### Young's modulus, Poisson's ratio and band gap for a set of crystals that contain potassium

The table below lists 10 crystals that contain potassium with their Young's modulus, Poisson's ratio and band gap, all calculated with r2SCAN+rVV10 in VASP 6.6.1.

```
crystal         structure  Young's modulus (GPa)  Poisson's ratio  band gap (eV)
KTaS3    cubic perovskite                 125.82            0.272          0.000
KCoF3    cubic perovskite                  67.14            0.385          0.000
KTaSe3   cubic perovskite                  95.29            0.288          0.000
KMnBi              P4/nmm                  37.25            0.261          0.934
KNbO3    cubic perovskite                 315.70            0.237          1.939
KNiF3    cubic perovskite                 118.45            0.287          2.353
KCdCl3   cubic perovskite                  40.98            0.323          2.555
KTaO3    cubic perovskite                 338.08            0.237          2.592
KCdF3    cubic perovskite                  65.79            0.344          3.729
KMgF3    cubic perovskite                 135.53            0.230          8.368
```

Broadly speaking, the crystals whose Young's modulus is higher are the ones whose Poisson's ratio is lower. The trend does not hold for KCoF3 and KMnBi. The Young's modulus is 67.14 GPa for KCoF3 and 37.25 GPa for KMnBi, while the Poisson's ratio is 0.385 for KCoF3, which is higher than the 0.261 of KMnBi. The series KTaO3 338.08 GPa, KTaS3 125.82 GPa, KTaSe3 95.29 GPa differs in one element only, taken further down the same group each time. The Young's modulus goes down at each step. The highest Young's modulus in the table belongs to KTaO3 (338.08 GPa), and the lowest to KMnBi (37.25 GPa).